## Calculated band gap and energy above the bulk for sheets that contain antimony

We calculated band gap and energy above the bulk for 8 sheets that contain antimony. All values come from PBE+D3(BJ) calculations carried out in GPAW.

| crystal | form | band gap (eV) | energy above the bulk (J/m²) |
|---|---|---|---|
| SbP | 3 layers | 0.00 | 0.772 |
| GaSbTe3 | single layer | 0.00 | 0.501 |
| SbAsP2 | 3 layers | 0.00 | 0.723 |
| BiSbSe3 | 3 layers | 0.25 | 0.415 |
| BiSbTe3 | 3 layers | 0.34 | 0.472 |
| BiSbS3 | 3 layers | 0.52 | 0.355 |
| Sb4SeS5 | single layer | 0.70 | 0.360 |
| Bi2Sb2TeSe4S | single layer | 0.76 | 0.399 |

Crystals with a higher energy above the bulk tend to have a smaller band gap, though not in every case. The tendency does not hold for Bi2Sb2TeSe4S and BiSbS3. Although the energy above the bulk of Bi2Sb2TeSe4S is higher (0.399 J/m² compared with 0.355 J/m²), its band gap of 0.76 eV is larger than the 0.52 eV of BiSbS3. Among the 3 crystals that contain sulfur, the band gap averages 0.66 eV. For the remaining crystals, the average is 0.12 eV.